We run optB86b-vdW calculations in VASP on 7 crystals with the rutile structure and collect their mean nearest-neighbour distance and lattice parameter c in the table below.

```
crystal,mean nearest-neighbour distance (Å),c (Å)
TiS2,2.3664,3.387
PbO2,2.1940,3.449
HfO2,2.0838,3.216
SnO2,2.0743,3.235
TiO2,1.9562,2.961
GeO2,1.9104,2.929
SiO2,1.7742,2.694
```

Mean nearest-neighbour distance and lattice parameter c tend to move together here: a larger mean nearest-neighbour distance usually comes with a larger lattice parameter c. TiS2 breaks this: its mean nearest-neighbour distance is 2.3664 Å against 2.1940 Å for PbO2, so it has the larger mean nearest-neighbour distance, yet its lattice parameter c of 3.387 Å is smaller than the 3.449 Å of PbO2.